The maximum zone-centre phonon frequency without LO shift, transverse speed of sound and volume per atom of crystals of three elements

The table covers 8 crystals of three elements. Its columns give the maximum zone-centre phonon frequency without LO shift, transverse speed of sound and volume per atom, as calculated with MACE-MPA-0 in MACE 0.3.16.

```
crystal   structure  max. phonon at Γ, no LO shift (cm⁻¹)  transverse speed of sound (km/s)  volume per atom (Å³)
In4Co7Au       P2/m                                   235                               2.1                14.486
HfTaSi         Ima2                                   304                               2.7                17.363
Ni2Si3Ge      Pn-3m                                   304                               2.8                14.118
NiPtRu2        C2/m                                   175                               3.0                13.681
Ti2N2O       Cmc2_1                                   743                               3.1                16.856
NbWC         P4/nmm                                   646                               3.3                13.283
HfSi2O6        C2/c                                  1045                               3.4                12.957
InAlN2         P3m1                                   706                               3.5                13.152
```

The volume per atom and the transverse speed of sound tend to move in opposite directions. A larger volume per atom usually goes with a lower transverse speed of sound. Compare Ti2N2O and Ni2Si3Ge. The volume per atom is 16.856 Å³ for Ti2N2O and 14.118 Å³ for Ni2Si3Ge. The transverse speed of sound is 3.1 km/s for Ti2N2O and 2.8 km/s for Ni2Si3Ge. So Ti2N2O has the larger volume per atom but the higher transverse speed of sound. The lowest transverse speed of sound is found for In4Co7Au, with 2.1 km/s. The highest is found for InAlN2, with 3.5 km/s.